The table lists the volume per atom and minimum direct gap of 13 crystals that contain boron, calculated with LDA in CP2K 2026.2. Mean atomic mass follows from the formula alone and is not a result of the calculations.

```
crystal           volume per atom (Å³)  mean atomic mass (u)  minimum direct gap (eV)
GaInB2N4 (Pm)                   10.318                    33                    0.775
ScB5N6 (P-62m)                   9.135                    15                    2.443
AlB5P3N3 (Amm2)                 12.323                    18                    0.407
BN (NiAs type)                   5.265                    12                    5.380
GaB5As6 (Pmm2)                  14.520                    48                    0.350
GaB3As2N2 (Imm2)                14.972                    35                    0.936
Ga2BP3 (P3m1)                   16.851                    41                    0.940
InTlB2O6 (R-3)                  10.812                    44                    2.273
BN (rock salt)                   5.201                    12                    5.818
Al2GaBSb4 (Pmm2)                25.294                    78                    0.261
B6As (R-3m)                      8.939                    20                    2.720
Ga2BAs3 (P3m1)                  19.167                    63                    0.187
AlBN2 (P-62m)                   10.639                    16                    2.522
```

A larger volume per atom tends to come with a higher mean atomic mass. Compare AlB5P3N3 and GaInB2N4. With 12.323 Å³, the volume per atom of AlB5P3N3 is larger than the 10.318 Å³ of GaInB2N4, yet its mean atomic mass, 18 u, is lower than 33 u. A further case is GaB3As2N2 against InTlB2O6. Although GaB3As2N2 has the larger volume per atom (14.972 Å³ versus 10.812 Å³), its mean atomic mass is lower, at 35 u compared with 44 u for InTlB2O6.